This table collects calculated elastic constant C11 and Poisson's ratio for 12 crystals that contain hafnium. The method throughout is PET-OMAD-S, and the program is UPET. The mean atomic mass listed here follows from the formula alone and is not an output of the calculations.

```
crystal       structure  mean atomic mass (u)  C11 (GPa)  Poisson's ratio
HfTi2TaN4          P3m1                  63.9        486            0.266
HfTiWC3            P3m1                  74.4        505            0.236
Hf5GeN8           F-43m                  76.9        337            0.304
HfAlNi2         Heusler                  80.7        213            0.364
Hf2AgN3            R-3m                  84.5        316            0.312
HfWC2            P4/mmm                  96.6        486            0.281
Hf2SN            P4/mmm                 100.8        302            0.294
Zr3Hf        Cu3Au type                 113.0         89            0.436
HfAlAu     half-Heusler                 134.1        207            0.297
HfInAu     half-Heusler                 163.4        185            0.304
HfPt2            I4/mmm                 189.6        239            0.370
HfAu2            I4/mmm                 190.8        178            0.398
```

The Poisson's ratio ranges from 0.236 for HfTiWC3 to 0.436 for Zr3Hf. The elastic constant C11 and the Poisson's ratio tend to run in opposite directions here. Where the elastic constant C11 is higher, the Poisson's ratio is mostly lower. One exception is Hf2AgN3. Its elastic constant C11 is higher than that of HfAlAu (316 GPa against 207 GPa), yet its Poisson's ratio is higher (0.312 against 0.297).